# Computed volume per atom, Poisson's ratio and bulk modulus for crystals of four elements

Below are calculated values for 6 crystals of four elements. The table gives the volume per atom, Poisson's ratio and bulk modulus, computed with rigid-ion Morse in LAMMPS.

| crystal | volume per atom (Å³) | Poisson's ratio | bulk modulus (GPa) |
|---|---|---|---|
| Ba2SiGeO6 (P2_1) | 17.068 | 0.28 | 36.6 |
| TiSiSnO6 (P1) | 15.222 | 0.26 | 59.0 |
| Sr2SiGeO6 (P4/mmm) | 10.831 | 0.30 | 207.5 |
| MgZn2SiO5 (P4/nmm) | 10.495 | 0.29 | 153.2 |
| Mg2Si2GeO8 (C2/m) | 10.457 | 0.25 | 137.3 |
| ZrSi2GeO8 (P-1) | 9.648 | 0.29 | 284.0 |

The Poisson's ratio is highest for Sr2SiGeO6 (0.30) and lowest for Mg2Si2GeO8 (0.25). Crystals with a higher Poisson's ratio mostly have a higher bulk modulus as well. Compare Ba2SiGeO6 with Mg2Si2GeO8. The Poisson's ratio is 0.28 for Ba2SiGeO6 and 0.25 for Mg2Si2GeO8. The bulk modulus is 36.6 GPa for Ba2SiGeO6 and 137.3 GPa for Mg2Si2GeO8, so it is lower for the crystal with the higher Poisson's ratio.